Here 9 crystals that contain phosphorus are listed with volumes per atom. These values were calculated in VASP with PBE. The column of mean atomic mass needs no calculation. The formula fixes it.

| crystal | structure | mean atomic mass (u) | volume per atom (Å³) |
|---|---|---|---|
| Sc3BP2 | P-4m2 | 35 | 16.3 |
| Hg3P2 | P6/mmm | 133 | 57.9 |
| P2C3 | P-3m1 | 20 | 9.5 |
| NaP2 | I4/mmm | 28 | 19.5 |
| B3P | C2 | 16 | 9.1 |
| Ga2P3 | R-3c | 46 | 20.8 |
| BP | WC type | 21 | 10.4 |
| Ga3InP4 | Pm-3m | 56 | 18.3 |
| PTe | CsCl type | 79 | 21.1 |

The table shows a tendency. As the mean atomic mass grows, the volume per atom mostly grows as well. Compare Sc3BP2 with NaP2. The mean atomic mass of Sc3BP2 is higher: 35 u against 28 u. The volume per atom of Sc3BP2 is smaller: 16.3 Å³ against 19.5 Å³.